**Overview of minimum direct gap and mean nearest-neighbour distance in crystals of three elements**

Each of the 15 crystals of three elements in the table was calculated with r2SCAN in VASP, and the columns give the resulting minimum direct gap and mean nearest-neighbour distance.

<table>
<tr><th>crystal</th><th>minimum direct gap (eV)</th><th>mean nearest-neighbour distance (Å)</th></tr>
<tr><td>LiAsF6 (R-3)</td><td>6.688</td><td>1.776</td></tr>
<tr><td>CsKF2 (P4/mmm)</td><td>5.884</td><td>2.867</td></tr>
<tr><td>KBrO3 (P2_1/m)</td><td>4.768</td><td>1.889</td></tr>
<tr><td>Cs3LaBr6 (Fm-3m)</td><td>4.736</td><td>3.277</td></tr>
<tr><td>Al4InN5 (R-3m)</td><td>3.846</td><td>2.064</td></tr>
<tr><td>KIO3 (P2_1/m)</td><td>3.587</td><td>2.008</td></tr>
<tr><td>RbYS2 (R-3m)</td><td>3.397</td><td>2.910</td></tr>
<tr><td>La4SiO8 (C2/m)</td><td>3.224</td><td>2.127</td></tr>
<tr><td>HfTiO4 (P2_12_12)</td><td>3.137</td><td>1.956</td></tr>
<tr><td>Be4TeSe3 (P-43m)</td><td>2.492</td><td>2.280</td></tr>
<tr><td>AgNbO3 (R3c)</td><td>2.436</td><td>2.000</td></tr>
<tr><td>CsAsCl4 (Cmmm)</td><td>2.425</td><td>2.634</td></tr>
<tr><td>YAlAs2 (P3m1)</td><td>1.760</td><td>2.541</td></tr>
<tr><td>In2Se2S (Imm2)</td><td>1.248</td><td>2.494</td></tr>
<tr><td>NaZnP (P4/nmm)</td><td>1.210</td><td>2.639</td></tr>
</table>

The mean nearest-neighbour distance ranges from 1.776 Å for LiAsF6 to 3.277 Å for Cs3LaBr6. No clear tendency links the mean nearest-neighbour distance of these crystals to their minimum direct gap. CsKF2 and RbYS2 have nearly the same mean nearest-neighbour distance, 2.867 Å and 2.910 Å, but clearly different minimum direct gap: 5.884 eV against 3.397 eV.